Summary of minimum direct gap and ionisation energy for films with (11-20) faces

The table below lists the minimum direct gap and ionisation energy of 13 films with (11-20) faces. All values were calculated with HSE06@PBE in GPAW. The calculations were performed on crystal structures previously relaxed with PBEsol.

| crystal | crystal structure | film | minimum direct gap (eV) | ionisation energy (eV) |
|---|---|---|---|---|
| Cs2SnF6(11-20) | P-3m1 | 12.6 Å | 7.6 | 9.792 |
| SnC(11-20) | wurtzite | 3.6 Å, H-capped | 4.8 | 5.994 |
| Rb3Sr3C3S2O7F3(11-20) | – | 8 Å, S at the surface | 4.3 | 6.120 |
| MgZn3S4(11-20) | P3m1 | 7.7 Å | 4.0 | 7.054 |
| MgZn3Se2S2(11-20) | P3m1 | 7.8 Å | 3.5 | 6.657 |
| ZnCdSeS(11-20) | R3m | 8.0 Å | 2.7 | 6.474 |
| GaAlAs2(11-20) | P3m1 | 4.0 Å | 2.6 | 6.051 |
| Al3AsP2(11-20) | P3m1 | 7.8 Å | 2.2 | 6.052 |
| CdTe(11-20) | wurtzite | 13.8 Å | 2.1 | 5.735 |
| GaInS3(11-20) | R3c | 6.4 Å | 2.0 | 6.855 |
| B2PN(11-20) | P3m1 | 5.8 Å | 1.8 | 5.692 |
| SnPbTeSe(11-20) | R3m | 4.4 Å | 1.6 | 4.912 |
| BaSrNF(11-20) | R3m | 7.7 Å | 1.5 | 2.828 |

The minimum direct gap and the ionisation energy mostly move in the same direction. A crystal with a larger minimum direct gap usually also has a higher ionisation energy. One exception: SnC(11-20) has a larger minimum direct gap than GaInS3(11-20) (4.8 eV against 2.0 eV), while the ionisation energy of SnC(11-20) is lower (5.994 eV against 6.855 eV). The mean minimum direct gap is 4.7 eV for the 3 crystals that contain tin, and 2.7 eV for all the others.